# Table of films that contain phosphorus with their computed band gap, ionisation energy and mean nearest-neighbour distance

Each row is one of 10 films that contain phosphorus, and the columns give the band gap, ionisation energy and mean nearest-neighbour distance. The numbers are calculated, using PBE as implemented in GPAW.

```
crystal          crystal structure    film  band gap (eV)  ionisation energy (eV)  mean nearest-neighbour distance (Å)
Ga2AsP(100)                 Pmn2_1   3.9 Å           1.75                     5.4                               2.3679
Al2In3As4P(010)                 Cm   4.2 Å           1.76                     5.4                               2.4577
CaCd2P2(11-20)               P-3m1   8.6 Å           0.71                     4.4                               2.6705
BaPSe3(010)                 P2_1/c   8.1 Å           0.15                     4.3                               2.4341
Na3P(0001)                P6_3/mmc   4.4 Å           0.46                     2.6                               2.8942
BP(110)                zinc blende   7.9 Å           0.55                     5.7                               1.9306
B6As2PN3(10-10)               P31m  13.4 Å           0.27                     4.2                               1.6686
MgSiP2(010)                 Pna2_1   4.0 Å           1.69                     5.9                               2.2426
InP(110)               zinc blende   8.4 Å           1.22                     5.2                               2.5505
In3As2P(11-20)                P3m1   4.3 Å           1.63                     5.2                               2.5701
```

The band gap spans from 0.15 eV for BaPSe3(010) up to 1.76 eV for Al2In3As4P(010). If you sort by ionisation energy, the band gap tends to climb along with it. It is a tendency, not a strict rule.

BP(110) and In3As2P(11-20) go against the trend. BP(110) has the higher ionisation energy of the two (5.7 eV versus 5.2 eV), but its band gap of 0.55 eV is smaller than the 1.63 eV we get for In3As2P(11-20). Comparing BaPSe3(010) with Na3P(0001) likewise goes against the trend. With 4.3 eV, BaPSe3(010) has a higher ionisation energy than Na3P(0001) at 2.6 eV, but BaPSe3(010) ends up with a band gap of 0.15 eV, which is smaller than the 0.46 eV we get for Na3P(0001). Averaged over the 3 crystals that contain indium, the band gap is 1.54 eV. Over the remaining crystals it is 0.80 eV.